Calculated density, volume per atom and formation energy of crystals that contain zinc

Take 17 crystals that contain zinc. Their density, volume per atom and formation energy, as listed below, were obtained from PBE calculations in VASP 6.6.1. The mean atomic mass is not a calculated result. It follows directly from the formula.

| crystal | structure | density (g/cm³) | volume per atom (Å³) | mean atomic mass (u) | formation energy (eV/atom) |
|---|---|---|---|---|---|
| ZnBC | P-6m2 | 4.507 | 10.8 | 29.40 | 0.273 |
| Mg14ZnGa | Amm2 | 2.264 | 21.8 | 29.71 | -0.019 |
| Mg2ZnCdO4 | Imm2 | 5.503 | 11.0 | 36.30 | -1.863 |
| Mg2Zn2SeS3 | Pm | 3.272 | 22.5 | 44.32 | -1.044 |
| ZnSnO3 | Ibam | 4.336 | 17.8 | 46.42 | -1.338 |
| Zn4CdS5 | R3m | 4.166 | 21.3 | 53.42 | -0.750 |
| YZnCuP2 | P3m1 | 5.179 | 17.9 | 55.96 | -0.793 |
| Zn7Se5S2 | R3m | 4.810 | 22.6 | 65.47 | -0.725 |
| ZnCu2PbS4 | I-4 | 5.138 | 21.3 | 65.99 | -0.363 |
| ZnFe2Se4 | spinel | 6.103 | 19.2 | 70.42 | -0.291 |
| Zn4TeSe2S | Ama2 | 4.988 | 24.1 | 72.39 | -0.641 |
| Na2ZnTe2 | P2_1/c | 3.991 | 30.5 | 73.31 | -0.735 |
| Ba3Zn2As4 | C2/m | 5.381 | 28.9 | 93.60 | -0.851 |
| Zn5CuTe6 | P3m1 | 5.541 | 28.9 | 96.34 | -0.373 |
| ZrHfZn2 | P4mm | 8.912 | 18.7 | 100.12 | -0.157 |
| Zn4CdTe5 | I-4m2 | 5.455 | 30.8 | 101.19 | -0.453 |
| ZnCd2HgTe2Se2 | Pm | 5.968 | 31.4 | 112.99 | -0.450 |

ZnBC has the highest formation energy here, 0.273 eV/atom. Mg2ZnCdO4 has the lowest, -1.863 eV/atom. For these crystals, the formation energy and the density show no clear link.